Films with (010) faces compared by work function and density of states near the Fermi level

We take 11 films with (010) faces and compare their work function and density of states near the Fermi level, calculated with PBEsol using SIESTA. We used structures already relaxed with r2SCAN and did not relax them again.

```
crystal           crystal structure    film  work function (eV)  DOS within 0.2 eV of the Fermi level (states/eV per atom)
PtRu5(010)                     Pmmn  19.3 Å               5.094                                                        1.1
Cu2GeS3(010)                   Imm2  11.0 Å               4.754                                                        0.1
NiPdSi2(010)                 Pmn2_1  16.1 Å               4.739                                                        0.4
TaAsO(010)                   P2_1/c  11.3 Å               4.566                                                        0.3
TaAsP(010)                     C2/m   6.7 Å               4.517                                                        0.4
YNiC2(010)                     Amm2   4.5 Å               3.734                                                        0.7
Zr3Ru2MoSi3(010)               Amm2   5.9 Å               3.662                                                        0.9
YSc5N6(010)                    Cmmm  13.6 Å               3.616                                                        0.0
Ta3WMo2(010)                   Amm2   9.6 Å               3.475                                                        1.0
Ti3MoN2(010)                   Imm2   8.3 Å               3.104                                                        0.9
ZrHfN2(010)                    Pmmn   6.8 Å               2.115                                                        0.3
```

Looking at work function, the range runs from 2.115 eV for ZrHfN2(010) up to 5.094 eV for PtRu5(010). There is no clear pattern between density of states near the Fermi level and work function across these crystals.